## Densities of states near the Fermi level of crystals that contain tungsten

The values in this table were calculated, not taken from elsewhere: densities of states near the Fermi level for 11 crystals that contain tungsten, from PBE runs in VASP. Before these runs, the structures had already been relaxed with PBEsol. The mean atomic mass did not need a calculation and simply followed from the chemical formula.

| crystal | mean atomic mass (u) | DOS within 0.2 eV of the Fermi level (states/eV per atom) |
|---|---|---|
| Ta2W3 (Fmmm) | 182.68 | 0.563 |
| TaNbW2 (P2/m) | 160.38 | 0.680 |
| ZrWN (P4/nmm) | 96.36 | 0.873 |
| W3Si4Ge2 (Fmm2) | 89.90 | 0.117 |
| WMo2Si2Ge4 (C2/m) | 80.27 | 0.161 |
| Al2W (I4/mmm) | 79.27 | 0.794 |
| WMoN2 (P-3m1) | 76.95 | 0.432 |
| CrAlWC (P6_3mc) | 68.71 | 0.733 |
| ZnWO3 (R-3c) | 59.44 | 0.416 |
| WSiC2 (P3m1) | 58.99 | 0.266 |
| Cr3Al2WC2 (P3m1) | 52.23 | 0.781 |

In terms of density of states near the Fermi level, ZrWN was at the top with 0.873 states/eV per atom and W3Si4Ge2 at the bottom with 0.117 states/eV per atom. The density of states near the Fermi level did not follow the mean atomic mass in any clear way here.

Calculations of this kind did not show whether all of these crystals can be made, and some of them exist only on paper.